## Table of distance to the site's neighbours, change in volume per atom and substitution energy for sulfur-doped crystals

The 9 sulfur-doped crystals in the table come with their distance to the site's neighbours, change in volume per atom and substitution energy. These are SevenNet-l3i5 results from SevenNet 0.13.0.

```json
[
  {"crystal": "SrF2", "crystal structure": "fluorite", "defect": "S-doped, cell of 24 atoms", "mean distance to neighbours (Å)": 2.7344, "change in volume (%)": 5.812, "substitution energy (eV)": 6.62},
  {"crystal": "Ta5NbN3", "crystal structure": "Cm", "defect": "S-doped, cell of 27 atoms", "mean distance to neighbours (Å)": 2.3504, "change in volume (%)": 3.422, "substitution energy (eV)": 1.73},
  {"crystal": "MgGeN2", "crystal structure": "R-3m", "defect": "S-doped, cell of 28 atoms", "mean distance to neighbours (Å)": 2.3682, "change in volume (%)": 5.519, "substitution energy (eV)": 1.49},
  {"crystal": "Ti4C3N", "crystal structure": "Pm-3m", "defect": "S-doped, cell of 32 atoms", "mean distance to neighbours (Å)": 2.3152, "change in volume (%)": 2.110, "substitution energy (eV)": 0.66},
  {"crystal": "ZrZnP", "crystal structure": "P-62m", "defect": "S-doped, cell of 27 atoms", "mean distance to neighbours (Å)": 2.7742, "change in volume (%)": 0.451, "substitution energy (eV)": -0.01},
  {"crystal": "Al2AsP", "crystal structure": "R3m", "defect": "S-doped, cell of 28 atoms", "mean distance to neighbours (Å)": 2.4537, "change in volume (%)": 0.233, "substitution energy (eV)": -0.27},
  {"crystal": "AlAgTe2", "crystal structure": "I-42d", "defect": "S-doped, cell of 32 atoms", "mean distance to neighbours (Å)": 2.4989, "change in volume (%)": -2.261, "substitution energy (eV)": -0.56},
  {"crystal": "Al3AsN2", "crystal structure": "Imm2", "defect": "S-doped, cell of 30 atoms", "mean distance to neighbours (Å)": 2.3890, "change in volume (%)": -0.451, "substitution energy (eV)": -1.24},
  {"crystal": "Ca2NCl", "crystal structure": "P-3m1", "defect": "S-doped, cell of 36 atoms", "mean distance to neighbours (Å)": 2.7022, "change in volume (%)": 2.630, "substitution energy (eV)": -1.47}
]
```

S-doped SrF2 has the largest change in volume per atom here (5.812 %). S-doped AlAgTe2 has the smallest (−2.261 %). Crystals with a higher substitution energy mostly have a larger change in volume per atom as well. S-doped Al2AsP breaks the pattern when set beside S-doped Ca2NCl. Its substitution energy is higher (−0.27 eV against −1.47 eV). Its change in volume per atom, however, is smaller (0.233 % against 2.630 %). These are neutral defects. Atoms removed or added are exchanged with the pure elements.